### Computed minimum direct gap and ionisation energy of films with (010) faces

Scope: 18 films with (010) faces. Quantities: minimum direct gap and ionisation energy. All were calculated with PBE in CP2K 2026.2. Structures were not relaxed in these runs. They had been relaxed earlier with PBEsol.

| crystal | crystal structure | film | minimum direct gap (eV) | ionisation energy (eV) |
|---|---|---|---|---|
| Y2Sc3N5(010) | Immm | 7.0 Å | 0.18 | 3.318 |
| Lu3InN4(010) | C2/m | 8.3 Å | 0.33 | 3.388 |
| PdPtSe4(010) | P2_1/c | 8.9 Å | 0.45 | 4.694 |
| Ge4Sn2Te3Se3(010) | Cm | 6.3 Å | 0.79 | 4.649 |
| In6AsP5(010) | Cm | 6.3 Å | 0.82 | 5.200 |
| YIn2Cu3O6(010) | C2/m | 5.1 Å | 0.96 | 4.782 |
| GaIn3As2P2(010) | Cm | 10.4 Å | 1.03 | 5.089 |
| AlGa2As3(010) | Imm2 | 12.1 Å | 1.33 | 5.064 |
| Ge2N2O(010) | Cmc2_1 | 8.7 Å | 1.86 | 6.531 |
| AlGa2AsP2(010) | Imm2 | 3.9 Å | 1.90 | 5.574 |
| AlBN2(010) | Cm | 5.3 Å | 1.98 | 4.988 |
| Zn2SiO4(010) | Pbam | 14.1 Å | 2.00 | 5.705 |
| Nb2O5(010) | Pmmn | 12.9 Å | 2.22 | 5.895 |
| TiO2(010) | Pbcn | 11.0 Å | 2.63 | 7.064 |
| CaH2(010) | Pnma | 5.3 Å | 3.33 | 4.347 |
| SiO2(010) | Pna2_1 | 7.0 Å | 3.66 | 7.994 |
| RbK5Cl6(010) | C2/m | 6.7 Å | 4.06 | 5.656 |
| BaSrI2F2(010) | P2_1/m | 9.1 Å | 4.27 | 5.941 |

Sorting by minimum direct gap roughly sorts by ionisation energy too. A larger minimum direct gap mostly means a higher ionisation energy. CaH2(010) and In6AsP5(010) do not fit. With 3.33 eV against 0.82 eV, CaH2(010) has the larger minimum direct gap. Its ionisation energy, 4.347 eV, is nonetheless lower than that of In6AsP5(010), 5.200 eV. For crystals that contain oxygen (6 of them), the average ionisation energy is 6.329 eV. For the others it is 4.826 eV. SiO2(010) has the highest ionisation energy in the table, at 7.994 eV. Y2Sc3N5(010) has the lowest, at 3.318 eV.